# Crystals of space group Im-3: computed bulk modulus, shear modulus and transverse speed of sound

In the following table, 8 crystals of space group Im-3 are compared by their bulk modulus, shear modulus and transverse speed of sound, each value calculated with PBEsol in the unnamed code.

\begin{tabular}{lrrr}
\hline
crystal & bulk modulus (GPa) & shear modulus (GPa) & transverse speed of sound (km/s) \\
\hline
IrP3 & 185.50 & 118.1 & 4.003 \\
IrAs3 & 144.08 & 90.2 & 3.153 \\
CoSb3 & 96.77 & 63.4 & 2.857 \\
RhSb3 & 100.30 & 56.5 & 2.679 \\
IrSb3 & 109.46 & 64.2 & 2.630 \\
FeSb3 & 91.48 & 47.9 & 2.516 \\
PdSb3 & 80.13 & 27.7 & 1.923 \\
IrBi3 & 86.49 & 43.1 & 1.891 \\
\hline
\end{tabular}

On the whole, a higher bulk modulus goes with a higher shear modulus in this table. Against this trend, RhSb3 has a higher bulk modulus than CoSb3 (100.30 GPa and 96.77 GPa), but a shear modulus that is lower, 56.5 GPa as opposed to 63.4 GPa.

Among these crystals, the highest bulk modulus belongs to IrP3 (185.50 GPa) and the lowest bulk modulus to PdSb3 (80.13 GPa). Along the series IrP3 185.50 GPa, IrAs3 144.08 GPa, IrSb3 109.46 GPa, IrBi3 86.49 GPa, in which one element moves down its group, the bulk modulus falls at each step.